Lanthanum-doped crystals: calculated substitution energy and distance to the site's neighbours

Using HSE06 in the unnamed code, we calculate the substitution energy and distance to the site's neighbours for each of 10 lanthanum-doped crystals. The table shows the values.

| crystal | crystal structure | defect | substitution energy (eV) | mean distance to neighbours (Å) |
|---|---|---|---|---|
| YN | rock salt | La-doped, cell of 54 atoms | 1.5 | 2.52 |
| BaGa6Ir | P4/mmm | La-doped, cell of 32 atoms | −1.0 | 3.42 |
| YC2 | I4/mmm | La-doped, cell of 24 atoms | 0.4 | 2.72 |
| YB4 | P4/mbm | La-doped, cell of 40 atoms | 0.3 | 2.84 |
| HfNb3O6 | R-3 | La-doped, cell of 40 atoms | 1.9 | 2.33 |
| Ba2Nb5O9 | P4/mmm | La-doped, cell of 32 atoms | 0.4 | 2.85 |
| SrPt2Si | P6_222 | La-doped, cell of 36 atoms | −0.8 | 3.51 |
| Hf3N4 | I-43d | La-doped, cell of 28 atoms | 4.1 | 2.48 |
| MoN | P6_3mc | La-doped, cell of 32 atoms | 2.5 | 2.39 |
| YSi2 | I4_1/amd | La-doped, cell of 30 atoms | −0.3 | 3.13 |

Of all entries, La-doped SrPt2Si shows the largest distance to the site's neighbours (3.51 Å) and La-doped HfNb3O6 the smallest distance to the site's neighbours (2.33 Å). As a tendency, the table pairs a higher substitution energy with a smaller distance to the site's neighbours. La-doped Hf3N4 and La-doped HfNb3O6 go against this tendency: La-doped Hf3N4 has the higher substitution energy (4.1 eV against 1.9 eV), yet its distance to the site's neighbours is larger, 2.48 Å against 2.33 Å. For the remaining crystals the mean distance to the site's neighbours is 2.97 Å, while for the 3 that contain nitrogen it is 2.46 Å. The report treats neutral defects and gives their energies for atom exchange with the pure elements.